Calculated maximum atomic spin moment, Fermi velocity and density of states near the Fermi level are given for 10 crystals that contain ruthenium. The calculations were done with PBEsol in VASP 6.6.1. Before these calculations, the structures had been relaxed with PBE.

```json
[
  {"crystal": "ZrCrRu2", "structure": "P4/mmm", "max. spin moment of an atom (μB)": 2.23, "mean Fermi velocity (×10⁵ m/s)": 2.3, "DOS within 0.2 eV of the Fermi level (states/eV per atom)": 1.104},
  {"crystal": "CoNiRu", "structure": "P3m1", "max. spin moment of an atom (μB)": 1.51, "mean Fermi velocity (×10⁵ m/s)": 2.9, "DOS within 0.2 eV of the Fermi level (states/eV per atom)": 1.479},
  {"crystal": "FeRu", "structure": "R-3m", "max. spin moment of an atom (μB)": 2.09, "mean Fermi velocity (×10⁵ m/s)": 3.8, "DOS within 0.2 eV of the Fermi level (states/eV per atom)": 1.234},
  {"crystal": "MnRu3", "structure": "Pmmm", "max. spin moment of an atom (μB)": 1.92, "mean Fermi velocity (×10⁵ m/s)": 3.9, "DOS within 0.2 eV of the Fermi level (states/eV per atom)": 1.121},
  {"crystal": "Co2CuRu", "structure": "Cm", "max. spin moment of an atom (μB)": 1.62, "mean Fermi velocity (×10⁵ m/s)": 2.3, "DOS within 0.2 eV of the Fermi level (states/eV per atom)": 1.255},
  {"crystal": "FeRu", "structure": "CsCl type", "max. spin moment of an atom (μB)": 2.50, "mean Fermi velocity (×10⁵ m/s)": 3.7, "DOS within 0.2 eV of the Fermi level (states/eV per atom)": 1.418},
  {"crystal": "Ni3Ru", "structure": "R-3m", "max. spin moment of an atom (μB)": 0.52, "mean Fermi velocity (×10⁵ m/s)": 2.3, "DOS within 0.2 eV of the Fermi level (states/eV per atom)": 1.726},
  {"crystal": "CoRu", "structure": "C2/m", "max. spin moment of an atom (μB)": 0.96, "mean Fermi velocity (×10⁵ m/s)": 3.1, "DOS within 0.2 eV of the Fermi level (states/eV per atom)": 1.299},
  {"crystal": "RuMo", "structure": "CsCl type", "max. spin moment of an atom (μB)": 0.31, "mean Fermi velocity (×10⁵ m/s)": 3.3, "DOS within 0.2 eV of the Fermi level (states/eV per atom)": 2.016},
  {"crystal": "GaNi2Ru", "structure": "Heusler", "max. spin moment of an atom (μB)": 0.68, "mean Fermi velocity (×10⁵ m/s)": 1.5, "DOS within 0.2 eV of the Fermi level (states/eV per atom)": 1.475}
]
```

The maximum atomic spin moment ranges from 0.31 μB for RuMo to 2.50 μB for FeRu (CsCl type). In most cases, a higher density of states near the Fermi level goes with a smaller maximum atomic spin moment. Exceptions may occur.

One exception is FeRu (CsCl type) compared with MnRu3: FeRu (CsCl type) has the higher density of states near the Fermi level of the two (1.418 states/eV per atom against 1.121 states/eV per atom), yet its maximum atomic spin moment is larger (2.50 μB against 1.92 μB). A mean maximum atomic spin moment of 0.90 μB is obtained for the 3 crystals that contain nickel. The remaining crystals give 1.66 μB.